Films that contain iron compared by maximum atomic spin moment, density of states near the Fermi level, surface energy and work function

For 10 films that contain iron the table gives maximum atomic spin moment, density of states near the Fermi level, surface energy and work function, each value calculated at the PBE level with VASP 6.6.1.

| crystal | crystal structure | film | max. spin moment of an atom (μB) | DOS within 0.2 eV of the Fermi level (states/eV per atom) | surface energy (J/m²) | work function (eV) |
|---|---|---|---|---|---|---|
| FeNi(010) | P4/mmm | 3.6 Å | 2.9 | 1.370 | 2.209 | 4.6 |
| FeCoNi(100) | Imm2 | 4.9 Å | 2.9 | 1.237 | 2.295 | 4.3 |
| Fe2Ni(10-10) | P-3m1 | 10.5 Å | 2.9 | 1.079 | 2.152 | 4.2 |
| ZnFeCo2(110) | P4/mmm | 8.1 Å | 2.8 | 1.003 | 1.969 | 4.8 |
| Fe2Co2NiPt(110) | P4/mmm | 6.1 Å | 3.0 | 0.937 | 1.949 | 4.9 |
| FeNi2(001) | I4/mmm | 10.6 Å | 2.6 | 0.913 | 2.062 | 4.5 |
| FeCoB(110) | Fmmm | 5.4 Å | 2.8 | 0.864 | 2.589 | 4.4 |
| MnFeCoNi(110) | P4mm | 8.2 Å | 3.7 | 0.715 | 1.959 | 4.7 |
| FeCoB2(100) | Pmn2_1 | 9.0 Å | 2.1 | 0.611 | 2.996 | 5.0 |
| FeB(001) | Pnma | 4.0 Å | 2.4 | 0.379 | 2.688 | 4.7 |

- On the whole, the higher the surface energy, the smaller the maximum atomic spin moment, as a rule rather than without fail.
- The tendency does not hold for every pair. FeCoNi(100) has the higher surface energy (2.295 J/m² against 2.062 J/m² for FeNi2(001)), yet its maximum atomic spin moment of 2.9 μB is larger than that of FeNi2(001), at 2.6 μB.
- Another exception shows up when you put FeNi(010) next to ZnFeCo2(110). The surface energy of FeNi(010) is higher, 2.209 J/m² to 1.969 J/m², while its maximum atomic spin moment is larger, 2.9 μB to 2.8 μB.
- MnFeCoNi(110) comes out with the largest maximum atomic spin moment in the table, 3.7 μB, while FeCoB2(100) has the smallest, 2.1 μB.
- If you split the table, the 3 crystals that contain boron come to a mean maximum atomic spin moment of 2.4 μB, and the rest to 3.0 μB.